# The volume per atom and band gap of crystals that contain fluorine

For 17 crystals that contain fluorine I calculated the volume per atom and band gap with PBEsol, using VASP, and the following table sets out the results. The mean atomic mass is taken from the formula, so it is not a calculated result like the rest of the table.

| crystal | structure | volume per atom (Å³) | band gap (eV) | mean atomic mass (u) |
|---|---|---|---|---|
| BaHgCl2F2 | R-3m | 25.108 | 2.26 | 74 |
| In2AsF | P4/nmm | 21.818 | 0.00 | 81 |
| Rb3NaF4 | Pm-3m | 20.401 | 5.03 | 44 |
| Cs2AuAsF6 | Fm-3m | 18.377 | 0.71 | 65 |
| BaPb3F8 | Pm-3m | 17.573 | 4.46 | 76 |
| Tl2SnF6 | P-3m1 | 16.664 | 4.04 | 71 |
| CsKAg2F6 | I422 | 16.505 | 0.00 | 50 |
| Cs2NaCoF6 | Fm-3m | 16.133 | 0.00 | 46 |
| ZrF | P4_2/mmc | 15.854 | 0.00 | 55 |
| AgAsF4 | Cmmm | 15.634 | 1.32 | 43 |
| TaO2F | P4/mmm | 15.154 | 1.47 | 58 |
| Ge2OF2 | P4_2/nmc | 15.136 | 2.72 | 40 |
| AgF | rock salt | 14.528 | 0.00 | 63 |
| K2HfF6 | C2/c | 14.142 | 6.50 | 41 |
| VF2 | rutile | 12.128 | 0.58 | 30 |
| Mn2NF | R-3m | 10.132 | 0.00 | 36 |
| Li6MgF8 | Fm-3m | 9.022 | 8.44 | 15 |

Among the 3 crystals that contain caesium, the band gap averages 0.24 eV. Among the others it averages 2.63 eV. If there is a connection between band gap and mean atomic mass in these crystals, the table does not show it clearly.